Volume per atom and band gap of crystals that contain cadmium

For 12 crystals that contain cadmium we calculated the volume per atom and band gap with PBEsol, using Quantum ESPRESSO, and the results are collected in the table below. The mean atomic mass listed in the table is taken from the formula rather than from the calculations.

```
crystal      structure  volume per atom (Å³)  mean atomic mass (u)  band gap (eV)
Cd2HgF6           Immm                13.454                  59.9           1.80
CdGeO3             R-3                11.391                  46.6           1.58
Zn3BeCd3Se7        R3m                23.873                  78.2           0.77
Zn3Cd3Te5S        P3m1                29.457                 100.3           0.40
Cd4TeSe3            Cm                29.672                 101.8           0.26
MgCd4Te3Se2        R3m                31.553                 101.5           0.22
CdPbTeSe           R3m                27.555                 131.5           0.00
Cd2Pb3Te4Se       R-3m                29.676                 143.6           0.00
Mg2Cd3Co3O8         Pm                12.995                  43.2           0.00
CdSn3Te4         P-43m                41.717                 122.4           0.00
CdCu2GeTe4       I-42m                28.106                 102.8           0.00
CdCo2SiO6        P-3m1                 9.847                  35.4           0.00
```

The mean atomic mass tends to follow the volume per atom, being higher for most crystals whose volume per atom is larger. MgCd4Te3Se2 and CdPbTeSe go against this tendency: with a volume per atom of 31.553 Å³, MgCd4Te3Se2 exceeds CdPbTeSe (27.555 Å³) in this respect, yet its mean atomic mass, 101.5 u, is lower than that of CdPbTeSe, 131.5 u. Across the table, the volume per atom ranges from 9.847 Å³ for CdCo2SiO6 to 41.717 Å³ for CdSn3Te4.